# Computed minimum direct gap and effective hole mass of crystals that contain aluminium

Calculations with PBE+D3 in VASP 6.6.1 gave the minimum direct gap and effective hole mass shown here. The table contains 7 crystals that contain aluminium. These calculations start from structures relaxed with PBEsol.

| crystal | structure | minimum direct gap (eV) | hole mass (mₑ) |
|---|---|---|---|
| LaAlO3 | Imma | 3.9 | 1.56 |
| AlInS3 | R3c | 1.8 | 0.67 |
| AlGa5N6 | P3m1 | 2.2 | 0.54 |
| AlGaInN3 | P2_1 | 1.7 | 0.47 |
| Al3As2P | I-4m2 | 1.8 | 0.27 |
| Al4GaAs5 | I-4 | 1.6 | 0.21 |
| AlIn4As3P2 | I-4m2 | 0.5 | 0.09 |

The minimum direct gap and the effective hole mass tend to rise together. Where the minimum direct gap is larger, the effective hole mass is mostly larger too. AlGa5N6 and AlInS3 go against this tendency. AlGa5N6 has the larger minimum direct gap of the two (2.2 eV against 1.8 eV). Yet its effective hole mass is smaller (0.54 mₑ against 0.67 mₑ). A mean minimum direct gap of 1.3 eV holds for the 3 crystals that contain arsenic. The remaining crystals give a mean of 2.4 eV. The largest value of the minimum direct gap is 3.9 eV, for LaAlO3. The smallest is 0.5 eV, for AlIn4As3P2.